For 8 crystals of two elements, the formation energy and density of states near the Fermi level were calculated with PBE, using VASP, and the results are collected in the following table. The mean atomic mass is included for reference. It is fixed by the formula and does not come from the calculations.

```
crystal  structure  formation energy (eV/atom)  mean atomic mass (u)  DOS within 0.2 eV of the Fermi level (states/eV per atom)
CuMo2     fluorite                       0.950                    85                                                       0.90
Ge3C2           Cm                       0.771                    48                                                       0.23
TaMo          R-3m                       0.235                   138                                                       0.96
Hg3Bi2       Pn-3m                       0.222                   204                                                       0.62
MnCo7       P4/mmm                       0.067                    58                                                       1.25
ReW3          R-3m                       0.050                   184                                                       0.72
AlW        WC type                       0.004                   105                                                       0.62
Cu3Ge         Pmmn                      -0.006                    66                                                       0.29
```

The highest density of states near the Fermi level in the table is found for MnCo7, at 1.25 states/eV per atom, and the lowest density of states near the Fermi level for Ge3C2, at 0.23 states/eV per atom. The formation energy and the density of states near the Fermi level appear to vary independently of each other in this set.